Elastic constant C11 and elastic constant C12 were calculated for 15 crystals of space group I4/mmm with PBEsol in VASP 6.6.1 and are collected below.

```
crystal   C11 (GPa)  C12 (GPa)
NiIr2Si6     238.19     135.48
Ca2ZnP2       91.36      31.18
Sr2ZnP2       78.73      30.25
K2MgF4       101.30      25.64
YCo2B2       347.30     112.30
Ti2Ag        209.67      43.66
Au3Sn        145.53     110.44
ScCu2Si2     204.13      80.13
Nb2Mo        359.31     143.89
TaAl3        260.06     102.58
K2CaH4        46.66       6.55
K2PtH4        26.46      11.10
Al2Fe        279.34      96.34
Pb3SeS2       99.34      61.13
TiMo2        411.51     106.55
```

Range of elastic constant C11: from 26.46 GPa for K2PtH4 to 411.51 GPa for TiMo2. In most rows a higher elastic constant C11 goes with a higher elastic constant C12. Al2Fe vs Au3Sn: the elastic constant C11 of Al2Fe is higher (279.34 GPa vs 145.53 GPa), its elastic constant C12 lower (96.34 GPa vs 110.44 GPa). Contrary to the trend. TiMo2 and NiIr2Si6 also go against the trend: TiMo2 has the higher elastic constant C11 (411.51 GPa vs. 238.19 GPa), but its elastic constant C12 is lower (106.55 GPa vs. 135.48 GPa). Crystals that contain potassium: 3, mean elastic constant C11 58.14 GPa. All others: mean 227.04 GPa.